Below are calculated maximum shift of a host atom, outward shift of the neighbours and density of states near the Fermi level for 17 point defects in crystals that contain germanium. The method throughout is r2SCAN, and the code is VASP.

| crystal | crystal structure | defect | max. shift of a host atom (Å) | mean outward shift of neighbours (Å) | DOS within 0.4 eV of the Fermi level (states/eV per atom) |
|---|---|---|---|---|---|
| Ge3C | R3m | C-on-Ge antisite (next to 3 C), cell of 28 atoms | 0.454 | -0.45 | 0.175 |
| Si4GeC3 | Pm | Ge vacancy (site 2 of 2), cell of 31 atoms | 0.429 | -0.26 | 0.104 |
| Si3Ge3C2 | P3m1 | C vacancy (next to 3 Ge and 1 Si), cell of 31 atoms | 0.701 | -0.18 | 0.136 |
| Li2AuGe | F-43m | Li vacancy (next to 4 Ge and 4 Li), cell of 31 atoms | 0.240 | -0.15 | 0.257 |
| Si5Ge4Sn3C4 | P3m1 | C vacancy (site 1 of 4), cell of 47 atoms | 0.188 | -0.13 | 0.213 |
| BaAlGe | P-6m2 | Ge vacancy, cell of 23 atoms | 0.076 | -0.08 | 0.563 |
| Ti2SiGe | Pmmm | Si-on-Ge antisite, cell of 32 atoms | 0.128 | -0.04 | 0.570 |
| PdPt3Si3Ge | Pm | Ge vacancy, cell of 31 atoms | 0.139 | -0.04 | 0.226 |
| Pt4SiGe | C2/m | Si vacancy, cell of 23 atoms | 0.053 | -0.04 | 0.320 |
| W2MoSi3Ge3 | Cm | Si vacancy (next to 3 Ge, 2 Mo, 2 Si and 3 W), cell of 26 atoms | 0.154 | -0.02 | 0.345 |
| PdPtGe | P-62m | Pd vacancy, cell of 26 atoms | 0.127 | -0.01 | 0.239 |
| SrAg2Ge2 | I4/mmm | Ag-on-Sr antisite, cell of 25 atoms | 0.106 | -0.01 | 0.344 |
| Ti4AlGeC2 | P-6m2 | Ge vacancy, cell of 31 atoms | 0.077 | 0.00 | 0.465 |
| W3MoSi7Ge | Pmm2 | Ge-on-Si antisite (site 1 of 5), cell of 24 atoms | 0.027 | 0.02 | 0.115 |
| Zr4GeSb7 | Pm | Sb vacancy (site 2 of 7), cell of 23 atoms | 0.134 | 0.02 | 0.346 |
| SiGe4Sn | P3m1 | Ge-on-Si antisite, cell of 24 atoms | 0.040 | 0.04 | 0.053 |
| LiPd2Ge | Heusler | Pd-on-Ge antisite, cell of 32 atoms | 0.122 | 0.12 | 0.420 |

The highest density of states near the Fermi level belongs to the Si-on-Ge antisite in Ti2SiGe, with 0.570 states/eV per atom, and the lowest density of states near the Fermi level to the Ge-on-Si antisite in SiGe4Sn, with 0.053 states/eV per atom. We see no clear connection between the density of states near the Fermi level and the outward shift of the neighbours in these crystals.